Calculated values of the maximum zone-centre phonon frequency without LO shift, volume per atom, density and longitudinal speed of sound follow for 8 crystals of space group Cm that contain oxygen. The method is SevenNet-0+D3(BJ), and the program is SevenNet 0.13.0.

<table>
<tr><th>crystal</th><th>max. phonon at Γ, no LO shift (cm⁻¹)</th><th>volume per atom (Å³)</th><th>density (g/cm³)</th><th>longitudinal speed of sound (km/s)</th></tr>
<tr><td>Sc2Cd3SnO8</td><td>662.4</td><td>14.07</td><td>5.7</td><td>4.8</td></tr>
<tr><td>TaNbAl2O8</td><td>923.1</td><td>11.97</td><td>5.3</td><td>7.3</td></tr>
<tr><td>Sc2TiSiO7</td><td>966.4</td><td>12.35</td><td>3.4</td><td>7.7</td></tr>
<tr><td>MgZrTa2O8</td><td>940.9</td><td>12.69</td><td>6.6</td><td>4.6</td></tr>
<tr><td>HfTi2VO8</td><td>798.5</td><td>12.62</td><td>5.0</td><td>6.8</td></tr>
<tr><td>ScGa2InO6</td><td>691.1</td><td>12.18</td><td>5.4</td><td>5.5</td></tr>
<tr><td>Lu2AlGaO6</td><td>752.3</td><td>12.00</td><td>7.5</td><td>5.6</td></tr>
<tr><td>Zn3CdO4</td><td>525.3</td><td>13.19</td><td>5.9</td><td>5.4</td></tr>
</table>

Highest value of longitudinal speed of sound: Sc2TiSiO7, 7.7 km/s. Lowest value: MgZrTa2O8, 4.6 km/s. A higher longitudinal speed of sound generally goes with a lower density. Compare Lu2AlGaO6 with Sc2Cd3SnO8: the longitudinal speed of sound is 5.6 km/s and 4.8 km/s, so Lu2AlGaO6 has the higher longitudinal speed of sound. The density of Lu2AlGaO6 (7.5 g/cm³) is nevertheless higher than that of Sc2Cd3SnO8 (5.7 g/cm³). Compare ScGa2InO6 and Lu2AlGaO6: longitudinal speed of sound 5.5 km/s and 5.6 km/s, density 5.4 g/cm³ and 7.5 g/cm³. The first pair is close, the second is not.